The following 12 crystals of space group Cc are listed with their net spin moments per atom, as calculated with r2SCAN in the program VASP 6.6.1. Keep in mind where the structures come from. They were relaxed earlier with PBE+U. The mean atomic mass comes straight from the formula. It is not an output of the calculations.

```
crystal    mean atomic mass (u)  net moment per atom (μB)
Li2VP2O8                  19.60                     0.077
LiNiBO3                   20.74                     0.333
LiCoSi2O6                 21.80                     0.400
Mg2VAlO5                  22.95                     0.222
CaFe2SiO6                 27.58                     0.000
Ca3MnO4F                  28.69                     0.444
NiAgP2O7                  30.95                     0.179
Mg2NiRhO5                 32.25                     0.333
Li2Co3WO8                 35.89                     0.000
KNi4SbO7                  39.05                     0.000
CoCu5SbO6                 45.72                     0.231
Sr3CoPtO6                 55.72                     0.273
```

In this table, knowing the net spin moment per atom of a crystal tells you little about its mean atomic mass. The two are not clearly linked.